# Bulk modulus and Young's modulus for crystals of two elements

This table holds calculated bulk modulus and Young's modulus for 12 crystals of two elements. The calculations used PET-MAD-S 1.6 as implemented in UPET.

| crystal | structure | bulk modulus (GPa) | Young's modulus (GPa) |
|---|---|---|---|
| IrW7 | Pm-3 | 256.9 | 319.2 |
| RhMo3 | Pm-3n | 206.2 | 250.3 |
| NbC | zinc blende | 201.6 | 180.8 |
| Ge3N4 | P6_3/m | 190.9 | 213.4 |
| InN | NiAs type | 172.1 | 131.4 |
| LuB6 | Pm-3m | 169.2 | 168.3 |
| Si2C | Imma | 147.6 | 206.0 |
| Hf3Ru2 | P6_3/m | 142.8 | 87.3 |
| Pd2Si | Pnnm | 131.2 | 92.1 |
| Ag3Au | Cu3Au type | 95.0 | 79.0 |
| SiGe3 | P-4m2 | 70.6 | 104.8 |
| Al2Sn | Immm | 63.1 | 33.5 |

A higher Young's modulus mostly goes with a higher bulk modulus in this table. Si2C runs against this: its Young's modulus is higher than that of InN (206.0 GPa against 131.4 GPa), yet its bulk modulus is lower (147.6 GPa against 172.1 GPa). SiGe3 compared with Hf3Ru2 is an exception too. Although the Young's modulus of SiGe3 is higher (104.8 GPa against 87.3 GPa), its bulk modulus is lower: 70.6 GPa against 142.8 GPa. For IrW7 the Young's modulus is 319.2 GPa, the highest Young's modulus listed. For Al2Sn it is 33.5 GPa, the lowest Young's modulus listed.